**Table: effective electron mass, minimum direct gap and effective hole mass for crystals that contain titanium**

In this table you will find 12 crystals that contain titanium. I computed their effective electron mass, minimum direct gap and effective hole mass with mBJ, running VASP. The geometries used here come from an earlier relaxation with r2SCAN, which is a different method. Unlike the other values, the mean atomic mass follows from the chemical formula and not from the calculations.

| crystal | structure | electron mass (mₑ) | minimum direct gap (eV) | mean atomic mass (u) | hole mass (mₑ) |
|---|---|---|---|---|---|
| Zr2HfTiO8 | I-42m | 3.711 | 4.5 | 45 | 1.944 |
| TiSnPb2O6 | Fm-3m | 0.395 | 3.3 | 68 | 0.661 |
| Sr3HfTiO7 | I4mm | 0.931 | 3.2 | 50 | 1.666 |
| Ca3HfTiO7 | I4mm | 0.916 | 3.2 | 38 | 1.633 |
| LiLaTi2O6 | I-42m | 0.960 | 3.0 | 34 | 2.650 |
| BaSr2Ti3O9 | P-3m1 | 0.782 | 3.0 | 40 | 1.361 |
| HfTi2Pb3O9 | P-3m1 | 0.926 | 3.0 | 69 | 0.585 |
| HfTi2SiO8 | Pmmm | 1.030 | 2.5 | 36 | 2.711 |
| ZrTiSn2O6 | P4mm | 1.288 | 2.4 | 47 | 0.606 |
| BaTi2SnO6 | Amm2 | 1.149 | 2.2 | 45 | 2.082 |
| TiCoBi | half-Heusler | 1.892 | 1.6 | 105 | 0.671 |
| Ti5SiN8 | F-43m | 0.431 | 1.1 | 27 | 0.809 |

The minimum direct gap ranges from 1.1 eV for Ti5SiN8 up to 4.5 eV for Zr2HfTiO8. I can make out no clear relation between mean atomic mass and minimum direct gap in this table. Of the crystals in the table, 5 contain hafnium. Their mean minimum direct gap is 3.3 eV, against 2.4 eV for the remaining ones. Whether all of these crystals can actually be made is not something these calculations reveal, and some are known only on paper.